For each of 9 films that contain nitrogen, the mean nearest-neighbour distance and minimum direct gap were calculated with PBE using the unnamed code and are given in the table below.

```
crystal,crystal structure,film,mean nearest-neighbour distance (Å),minimum direct gap (eV)
Ga2In2SbAsN2(11-20),–,"7 Å, Sb at the surface",2.1900,0.433
ZnSnN2(100),Pca2_1,8.9 Å,1.9997,0.355
InN(11-20),wurtzite,9.0 Å,2.1388,0.419
Al2InN3(11-20),–,"10 Å, In at the surface",1.9050,1.132
YScAlInN4(010),Cm,5.3 Å,1.9806,0.873
ScInN2(11-20),R-3m,11.5 Å,2.2010,0.301
La4Se3N2(100),Pnnm,7.2 Å,2.5658,1.485
YScInN3(11-20),P3m1,6.7 Å,2.1489,0.903
In2PN(11-20),P3m1,9.7 Å,2.2473,0.417
```

In this table, the minimum direct gap and the mean nearest-neighbour distance show no clear relation. La4Se3N2(100) has the largest mean nearest-neighbour distance in the table, 2.5658 Å, and Al2InN3(11-20) the smallest, 1.9050 Å.